Table: entropy at 298 K, elastic constant C11 and Grüneisen parameter of crystals of space group I-42d

For 12 crystals of space group I-42d, the entropy at 298 K, elastic constant C11 and Grüneisen parameter were calculated with PBEsol using VASP, and the results are collected in the table below.

| crystal | entropy at 298 K (J/(K·mol of atoms)) | C11 (GPa) | Grüneisen parameter at 300 K |
|---|---|---|---|
| MgSnAs2 | 35.8 | 69.8 | 0.356 |
| AlAgSe2 | 37.9 | 80.6 | 0.429 |
| SiS2 | 23.8 | 54.6 | 0.494 |
| AlAgS2 | 31.2 | 95.5 | 0.562 |
| LiGaSe2 | 33.0 | 54.2 | 0.692 |
| GaInN2 | 19.8 | 220.4 | 0.787 |
| AlCuSe2 | 33.6 | 97.9 | 0.793 |
| AlCuTe2 | 37.6 | 79.6 | 0.825 |
| TiAlN2 | 15.0 | 282.4 | 0.829 |
| AlCuS2 | 26.8 | 119.7 | 0.844 |
| GaCuS2 | 29.4 | 118.5 | 0.965 |
| CuBO2 | 16.3 | 328.2 | 1.937 |

Crystals with a larger Grüneisen parameter tend to have a higher elastic constant C11 as well, although the trend is not perfect. LiGaSe2 and AlAgSe2 go against this tendency. The Grüneisen parameter is larger for LiGaSe2 (0.692) than for AlAgSe2 (0.429), whereas the elastic constant C11 of LiGaSe2, 54.2 GPa, is lower than that of AlAgSe2, 80.6 GPa. A further exception is AlCuTe2 compared with AlAgS2: AlCuTe2 has the larger Grüneisen parameter (0.825 against 0.562), yet its elastic constant C11 is lower (79.6 GPa against 95.5 GPa).